### Calculated work function, mean nearest-neighbour distance and surface energy for films with (110) faces that contain silver

For 17 films with (110) faces that contain silver the work function, mean nearest-neighbour distance and surface energy were computed with PBEsol, using VASP, and the results are listed below.

| crystal | crystal structure | film | work function (eV) | mean nearest-neighbour distance (Å) | surface energy (J/m²) |
|---|---|---|---|---|---|
| AgSe(110) | zinc blende | 10.3 Å | 5.81 | 2.51 | 0.32 |
| CdAgSb(110) | half-Heusler | 6.9 Å | 4.57 | 2.77 | 0.64 |
| MgAgSb(110) | half-Heusler | 4.6 Å | 3.95 | 2.69 | 0.70 |
| CdAg(110) | CsCl type | 4.7 Å | 4.23 | 2.87 | 0.82 |
| MgCdAg2(110) | Heusler | 9.3 Å | 4.28 | 2.84 | 0.94 |
| PrScZnAg(110) | P4mm | 4.7 Å | 3.67 | 2.77 | 1.10 |
| Mg2AgPt(110) | P4/mmm | 4.4 Å | 3.76 | 2.72 | 1.14 |
| TiAg2Au(110) | P4/mmm | 9.5 Å | 4.54 | 2.80 | 1.15 |
| Al2CuAg(110) | P4mm | 9.9 Å | 4.43 | 2.63 | 1.23 |
| AlCu2Ag2(110) | I4mm | 4.2 Å | 4.61 | 2.51 | 1.27 |
| NiAg3(110) | P4/mmm | 6.0 Å | 4.61 | 2.61 | 1.32 |
| Ni2AgSn(110) | Heusler | 6.5 Å | 4.74 | 2.58 | 1.35 |
| CoCuAg2(110) | P4mm | 3.8 Å | 4.69 | 2.45 | 1.40 |
| NiAg(110) | CsCl type | 4.2 Å | 4.77 | 2.53 | 1.41 |
| LuYAgOs(110) | F-43m | 7.2 Å | 3.71 | 2.87 | 1.48 |
| NiCu2Ag(110) | P4mm | 5.7 Å | 4.81 | 2.45 | 1.69 |
| Ti4CuAg(110) | P4/mmm | 8.2 Å | 3.97 | 2.65 | 2.12 |

Crystals with a larger work function tend to have a smaller mean nearest-neighbour distance, though this is a tendency rather than a strict rule. CdAg(110) goes against this. Its work function is larger than that of PrScZnAg(110) (4.23 eV against 3.67 eV), yet its mean nearest-neighbour distance is larger (2.87 Å against 2.77 Å). A similar case is MgCdAg2(110) against Mg2AgPt(110). The work function of MgCdAg2(110) is larger (4.28 eV versus 3.76 eV), but its mean nearest-neighbour distance of 2.84 Å is larger than the 2.72 Å of Mg2AgPt(110).